Computed work function, surface energy and density of states near the Fermi level for a set of films with (110) faces that contain silver

The table below lists the work function, surface energy and density of states near the Fermi level of 8 films with (110) faces that contain silver, calculated with r2SCAN in the unnamed plane-wave code.

```
crystal	crystal structure	film	work function (eV)	surface energy (J/m²)	DOS within 0.2 eV of the Fermi level (states/eV per atom)
Ti4Al5Ag(110)	P4/mmm	4.0 Å	3.93	1.66	1.312
Sc5NiAg4(110)	P4/mmm	9.3 Å	3.50	1.21	0.921
TiAlAg2(110)	P4/mmm	4.2 Å	4.28	1.29	0.710
ZrAg5(110)	P4/mmm	6.2 Å	4.09	1.17	0.482
SrZn2Ag(110)	P4/mmm	12.1 Å	2.92	0.38	0.480
Mg2ZnAg(110)	Heusler	7.0 Å	4.05	0.87	0.380
LiAg(110)	CsCl type	4.4 Å	3.33	0.66	0.300
Al3Ag(110)	P2/c	14.3 Å	4.26	0.98	0.296
```

The surface energy and the density of states near the Fermi level broadly move together: crystals with a higher surface energy mostly show a higher density of states near the Fermi level. Compare Al3Ag(110) with SrZn2Ag(110): the former has the higher surface energy, at 0.98 J/m² against 0.38 J/m², but its density of states near the Fermi level of 0.296 states/eV per atom is lower than the 0.480 states/eV per atom of SrZn2Ag(110). In terms of surface energy, the extremes are Ti4Al5Ag(110) (1.66 J/m²) and SrZn2Ag(110) (0.38 J/m²).